The band gap and mean nearest-neighbour distance of 18 crystals of space group C2 follow. They were calculated with the unnamed code, using PBEsol.

```
crystal         band gap (eV)  mean nearest-neighbour distance (Å)
Li2In4Bi2Se3S            0.00                               2.5808
Ge2SeS3                  1.97                               2.2563
HfTiN2                   0.00                               2.1500
LiAsP3HO10               4.48                               1.5234
Ti2SnO6                  3.67                               1.8189
Ni3Pd3C2                 0.00                               1.9298
Li2Ga2Se3S               2.29                               2.3651
Si4GeSnO12               3.69                               1.6500
YScSi2O7                 4.75                               1.7284
Si4Sn                    0.43                               2.3991
Al2Cu2SeS3               1.49                               2.2833
Al4GaIn5Sb8As2           0.21                               2.6561
AlGaP2O8                 4.94                               1.5783
Li2Al2TeSe3              2.54                               2.4585
Al2Au2SeS3               1.59                               2.3125
Ni3Sb2PCl                0.00                               2.3007
Sn9Pb                    0.00                               3.0181
TiNiSi2Ge2               0.00                               2.5221
```

Of the crystals listed, 5 contain oxygen. Mean band gap: 4.31 eV. Mean for the remainder: 0.81 eV. The mean nearest-neighbour distance and the band gap tend to move in opposite directions. A larger mean nearest-neighbour distance usually comes with a smaller band gap. Not every pair fits. For Li2Al2TeSe3 the mean nearest-neighbour distance is 2.4585 Å and the band gap is 2.54 eV. For Ni3Pd3C2 they are 1.9298 Å and 0.00 eV. The band gap of Li2Al2TeSe3 is larger, although its mean nearest-neighbour distance is larger.

A calculated result says nothing about synthesis. Some of these crystals are known only on paper.